The table lists the outward shift of the neighbours and defect formation energy of 17 point defects in crystals that contain silicon. I calculated all values with MACE-MPA-0 in MACE.

| crystal | crystal structure | defect | mean outward shift of neighbours (Å) | defect formation energy (eV) |
|---|---|---|---|---|
| CoAuSi4 | C2/m | Si-on-Au antisite, −0.8% biaxial strain in the (10-10) plane, cell of 24 atoms | -0.06 | 0.50 |
| Si3Ge3N8 | P-6 | Ge-on-Si antisite, cell of 28 atoms | 0.08 | 2.55 |
| Si2Ge | Cm | Si vacancy (site 3 of 8), cell of 35 atoms | -0.21 | 2.66 |
| ThRhSi3 | I4mm | Si vacancy (5-fold site), cell of 24 atoms | -0.09 | 1.61 |
| Si3Ge2 | R-3m | Si vacancy (site 2 of 3), cell of 29 atoms | -0.54 | 1.63 |
| SiC | wurtzite | C-on-Si antisite, −0.75% biaxial strain in the (0001) plane, cell of 36 atoms | -0.21 | 3.10 |
| Ta5Si3 | P6_3/mcm | Si vacancy, cell of 31 atoms | -0.01 | 1.74 |
| Si7Ge | Amm2 | Si vacancy (site 1 of 5), cell of 31 atoms | -0.27 | 2.46 |
| Si5Ge4Sn | Imm2 | Si-on-Sn antisite, cell of 50 atoms | -0.19 | -0.25 |
| ZrTiSi4 | Amm2 | Ti-on-Zr antisite, cell of 30 atoms | -0.05 | 0.39 |
| Si5C | C2/m | Si vacancy (site 4 of 5), cell of 23 atoms | -0.46 | 1.78 |
| Si5Ge | Cmc2_1 | Si-on-Ge antisite, cell of 36 atoms | -0.03 | -0.17 |
| SiO2 | C222_1 | Si vacancy, cell of 35 atoms | -0.06 | 6.84 |
| HfTiSi4 | Amm2 | Si vacancy (site 3 of 4), cell of 29 atoms | 0.00 | 1.85 |
| V2Si3C5 | P3m1 | C-on-Si antisite (site 3 of 3), cell of 40 atoms | -0.19 | 3.93 |
| SiGe | Pmma | Si vacancy, cell of 31 atoms | -0.29 | 2.24 |
| Si4SnC5 | R3m | C vacancy (site 1 of 5), cell of 39 atoms | -0.05 | 3.09 |

Across the table, the defect formation energy and the outward shift of the neighbours vary without a clear pattern between them. The defect formation energy is highest for the Si vacancy in SiO2 (6.84 eV) and lowest for the Si-on-Sn antisite in Si5Ge4Sn (-0.25 eV).

Defect energies are for atoms exchanged with the pure elements, and the defects are neutral.